Each row is one of 8 ruthenium-doped crystals, and the columns give its change in volume per atom and gap between filled and empty levels as calculated with PBE using VASP.

| crystal | crystal structure | defect | change in volume (%) | gap between filled and empty levels (eV) |
|---|---|---|---|---|
| GaInP2 | P3m1 | Ru-doped, cell of 36 atoms | -0.410 | 0.00 |
| AlIn4P5 | R3m | Ru-doped, cell of 30 atoms | -2.083 | 0.00 |
| NaLiNb2O6 | R3 | Ru-doped, cell of 40 atoms | -1.222 | 0.81 |
| K2TaNbO6 | P4mm | Ru-doped, cell of 40 atoms | -1.166 | 0.41 |
| TaAlPb2O6 | P4/mmm | Ru-doped, cell of 40 atoms | -0.930 | 0.11 |
| In3AsP2 | P3m1 | Ru-doped, cell of 24 atoms | -2.882 | 0.00 |
| KNbO3 | R3m | Ru-doped, cell of 35 atoms | -1.827 | 0.82 |
| K2BiSbO6 | R3 | Ru-doped, cell of 40 atoms | -0.292 | 0.00 |

Knowing the gap between filled and empty levels of a crystal here tells you little about its change in volume per atom. Averaged over the 3 crystals that contain niobium, the gap between filled and empty levels is 0.68 eV. The remaining crystals average 0.02 eV.